Calculated net spin moment per atom, mean nearest-neighbour distance, density and degree of spin polarisation near the Fermi level of crystals that contain cobalt

Calculations with PBE in GPAW 26.7.0 give the net spin moment per atom, mean nearest-neighbour distance, density and degree of spin polarisation near the Fermi level for the 8 crystals that contain cobalt in the table below.

| crystal | net moment per atom (μB) | mean nearest-neighbour distance (Å) | density (g/cm³) | degree of spin polarisation (%) |
|---|---|---|---|---|
| CaCoO2 (P4/mmm) | 0.5 | 2.06 | 4.61 | 76.2 |
| Fe3CoNi2P3 (Amm2) | 0.5 | 2.23 | 7.30 | 75.0 |
| ZnFeCoSi (F-43m) | 0.9 | 2.51 | 7.14 | 71.1 |
| Mn3CoNi2P3 (Amm2) | 0.9 | 2.25 | 6.99 | 59.3 |
| GaInCo2Cu2 (P-6m2) | 0.3 | 2.46 | 8.75 | 21.3 |
| AlInCo2Cu2 (P-6m2) | 0.3 | 2.44 | 7.93 | 18.4 |
| CoNiRu (I4mm) | 0.5 | 2.52 | 10.18 | 2.2 |
| HfVCoSi2 (I-4m2) | 0.4 | 2.45 | 7.80 | 1.9 |

The degree of spin polarisation near the Fermi level is highest for CaCoO2, at 76.2 %, and lowest for HfVCoSi2, at 1.9 %. The degree of spin polarisation near the Fermi level and the density tend to move in opposite directions: crystals with a higher degree of spin polarisation near the Fermi level usually have a lower density. Fe3CoNi2P3 and Mn3CoNi2P3 go against the tendency. Although the degree of spin polarisation near the Fermi level of Fe3CoNi2P3 is higher (75.0 % versus 59.3 %), its density is higher than that of Mn3CoNi2P3 (7.30 g/cm³ versus 6.99 g/cm³). CaCoO2 and Fe3CoNi2P3 have nearly the same degree of spin polarisation near the Fermi level, 76.2 % and 75.0 %, but clearly different densities: 4.61 g/cm³ and 7.30 g/cm³.

Whether all of these crystals can be made is not something these calculations reveal. Some exist only on paper.